Results for point defects in crystals that contain tellurium: change in volume per atom, distance to the site's neighbours and substitution energy

The change in volume per atom, distance to the site's neighbours and substitution energy of 9 point defects in crystals that contain tellurium were obtained from PBEsol calculations performed with VASP 6.6.1 and are collected in the table.

| crystal | crystal structure | defect | change in volume (%) | mean distance to neighbours (Å) | substitution energy (eV) |
|---|---|---|---|---|---|
| Zn3Cd2Te2Se3 | R3m | S-doped, cell of 30 atoms | −0.891 | 2.41 | −0.04 |
| Hg2TeS | P3m1 | Ga-doped, cell of 36 atoms | −0.534 | 2.54 | −0.60 |
| Cd4Te3Se | R3m | Al-doped, cell of 32 atoms | −0.267 | 2.56 | 0.54 |
| ZnHgTeS | Pmm2 | Sb-doped, cell of 32 atoms | −0.362 | 2.64 | 1.03 |
| ZnCdTe2 | P3m1 | Al-doped, cell of 32 atoms | −0.141 | 2.67 | 0.89 |
| NaAlTeS | Pmm2 | Bi-doped, cell of 32 atoms | 0.336 | 2.68 | 1.18 |
| ZnHgTeSe | P3m1 | Br-doped, cell of 36 atoms | −0.181 | 2.91 | −0.32 |
| Mg2Cd3Te5 | R3m | In-doped, cell of 30 atoms | 1.450 | 2.92 | 1.79 |
| LaTe | rock salt | I-doped, cell of 32 atoms | −0.072 | 3.23 | 0.78 |

Among the crystals listed, the substitution energy is highest for In-doped Mg2Cd3Te5, at 1.79 eV, and lowest for Ga-doped Hg2TeS, at −0.60 eV. Crystals with a higher substitution energy tend to have a larger change in volume per atom as well.

A departure from this tendency is seen for Sb-doped ZnHgTeS and Br-doped ZnHgTeSe. Although the substitution energy of Sb-doped ZnHgTeS (1.03 eV) is higher than that of Br-doped ZnHgTeSe (−0.32 eV), its change in volume per atom is smaller, at −0.362 % against −0.181 %. When the crystals are divided according to whether they contain mercury, mean substitution energies of 0.04 eV (for the 3 that do) and 0.86 eV (for the others) are found. The defects are treated as neutral, and their energies refer to atoms exchanged with the pure elements.